### Mean nearest-neighbour distance and work function of films that contain lutetium

The following table contains calculated values of the mean nearest-neighbour distance and work function for 11 films that contain lutetium. The calculations were carried out in the unnamed code with r2SCAN.

```
crystal            crystal structure                     film  mean nearest-neighbour distance (Å)  work function (eV)
LuRuB4(010)                     Pbam                   11.4 Å                                 1.95               4.532
LuRu2Si2(100)                 I4/mmm                    6.2 Å                                 2.48               4.472
LuNi2Ge2(100)                 I4/mmm                    8.1 Å                                 2.42               4.411
LuNi2B2C(100)                 I4/mmm                    5.2 Å                                 1.82               4.246
Lu2AlGaB8(010)                  Amm2                   13.8 Å                                 1.96               4.238
Ba2LuCu3O6(101)               P4/mmm                    3.6 Å                                 1.99               3.863
Th3LuSi2Ge2(010)                   –  12 Å, Lu at the surface                                 2.85               3.691
Lu4Zn2CuIr(10-10)               R-3m                    4.1 Å                                 2.73               3.194
CaLa2Lu3(11-20)                    –  11 Å, Ca at the surface                                 3.39               2.782
LuScS2(001)                        –  11 Å, Sc at the surface                                 2.61               2.778
LaLu(11-20)                        –  11 Å, La at the surface                                 3.41               2.752
```

Crystals with a larger work function mostly have a smaller mean nearest-neighbour distance. LuRu2Si2(100) and Lu2AlGaB8(010) run against this tendency. Although LuRu2Si2(100) has the larger work function (4.472 eV, compared with 4.238 eV for Lu2AlGaB8(010)), its mean nearest-neighbour distance of 2.48 Å is larger than the 1.96 Å of Lu2AlGaB8(010). Similarly, the tendency is not reproduced in the comparison of Th3LuSi2Ge2(010) with LuScS2(001). Of the two, Th3LuSi2Ge2(010) has the larger work function (3.691 eV, compared with 2.778 eV for LuScS2(001)), while its mean nearest-neighbour distance (2.85 Å) is larger than that of LuScS2(001) (2.61 Å). In this set, the mean nearest-neighbour distance is largest for LaLu(11-20) and smallest for LuNi2B2C(100), with values of 3.41 Å and 1.82 Å. LuScS2(001) (work function 2.778 eV, mean nearest-neighbour distance 2.61 Å) and LaLu(11-20) (work function 2.752 eV, mean nearest-neighbour distance 3.41 Å) agree closely in the first property but not in the second.